# Table of gap between filled and empty levels and maximum atomic spin moment for gallium-doped crystals

This entry lists 6 gallium-doped crystals together with their gap between filled and empty levels and maximum atomic spin moment, which I obtained from PBEsol calculations in GPAW.

```
crystal   crystal structure                                                                defect  gap between filled and empty levels (eV)  max. spin moment of an atom (μB)
MnAlFe2                Immm  Ga-doped, +0.75% biaxial strain in the (100) plane, cell of 32 atoms                                      0.00                              2.15
MnSe              rock salt                                            Ga-doped, cell of 28 atoms                                      0.05                              3.97
PbF2                   Pnma                                            Ga-doped, cell of 24 atoms                                      0.50                              0.33
LiC                    Immm                                            Ga-doped, cell of 32 atoms                                      0.61                              0.18
Cs3ZnBr5             I4/mcm                                            Ga-doped, cell of 36 atoms                                      0.28                              0.26
ZrGeO4               I4_1/a                                            Ga-doped, cell of 24 atoms                                      0.00                              0.07
```

The gap between filled and empty levels and the maximum atomic spin moment appear unrelated here.